For this exercise we computed the minimum direct gaps of 19 crystals that contain zinc with r2SCAN, using VASP, and collected the results in the following table. Before these calculations, all structures were relaxed with a different method, PBEsol. The mean atomic mass is included for comparison. It follows from the formula rather than from any calculation.

| crystal | structure | minimum direct gap (eV) | mean atomic mass (u) |
|---|---|---|---|
| MgZnF4 | Cmmm | 5.7 | 27.6 |
| Zn3Cd2SeS4 | R3m | 1.8 | 62.8 |
| Zn2SeS | P3m1 | 2.0 | 60.4 |
| ZnCdO2 | P3m1 | 0.4 | 52.4 |
| CaZn2AsP | P3m1 | 1.1 | 55.3 |
| MgZn3O4 | Imm2 | 2.0 | 35.6 |
| MgZnO2 | Pmn2_1 | 2.4 | 30.4 |
| MgZnO2 | P4mm | 3.7 | 30.4 |
| Ca2ZnN2 | I4/mmm | 1.4 | 34.7 |
| ScZnGaO4 | R3m | 2.9 | 34.9 |
| ZnCdSnO4 | Imma | 0.8 | 51.5 |
| ZnSnO3 | R32 | 1.8 | 46.4 |
| Zn2Be3Cd2S7 | R3m | 2.3 | 43.4 |
| Zn3CdSe4 | Pm | 1.6 | 78.1 |
| ZnHgSe2 | P2 | 0.5 | 106.0 |
| Zn2SiSnO6 | R3 | 3.2 | 37.4 |
| ZnTe | P6_3mc | 2.0 | 96.5 |
| ZnHg2Te3 | I-4m2 | 0.2 | 141.6 |
| Zn2Pb2TeSe3 | Pm | 1.4 | 113.7 |

As a rule, though not without exceptions, the crystals whose mean atomic mass is higher are those whose minimum direct gap is smaller. Not every pair follows the trend. Compare ZnTe and ZnCdSnO4: the mean atomic mass is 96.5 u for ZnTe and 51.5 u for ZnCdSnO4, while the minimum direct gap is 2.0 eV and 0.8 eV, so here the minimum direct gap is larger for the crystal whose mean atomic mass is higher.